The gap between filled and empty levels, distance to the site's neighbours, maximum atomic spin moment and change in volume per atom of 7 point defects in crystals that contain oxygen are given in the table below. None of these values is measured: each was calculated with PBEsol in Quantum ESPRESSO.

| crystal | crystal structure | defect | gap between filled and empty levels (eV) | mean distance to neighbours (Å) | max. spin moment of an atom (μB) | change in volume (%) |
|---|---|---|---|---|---|---|
| ZnCdO2 | R3m | Ag-doped, cell of 28 atoms | 0.00 | 2.186 | 0.257 | -0.8 |
| Hf2GeO6 | C222 | B-doped, cell of 36 atoms | 0.00 | 1.456 | 0.151 | -5.2 |
| HfO2 | P2_1/c | 25% Cu | 0.00 | 2.130 | 0.344 | -2.8 |
| TiO2 | C2 | Cl-doped, cell of 24 atoms | 0.23 | 2.361 | 0.230 | -2.0 |
| La3ScO6 | R3 | Hf-doped, cell of 30 atoms | 0.43 | 2.125 | 0.038 | -1.5 |
| Mg3B2O6 | Pnnm | 12.5% Hg | 0.53 | 2.047 | 0.429 | 4.9 |
| ZrSiGeSnO8 | Pm | 12.5% N | 0.66 | 1.996 | 0.625 | 1.9 |

Broadly speaking, the gap between filled and empty levels and the change in volume per atom rise together, though there are some exceptions. One exception concerns Cl-doped TiO2 and Ag-doped ZnCdO2. The gap between filled and empty levels is larger for Cl-doped TiO2 (0.23 eV) than for Ag-doped ZnCdO2 (0.00 eV), while the change in volume per atom of Cl-doped TiO2, at -2.0 %, is smaller than that of Ag-doped ZnCdO2, at -0.8 %.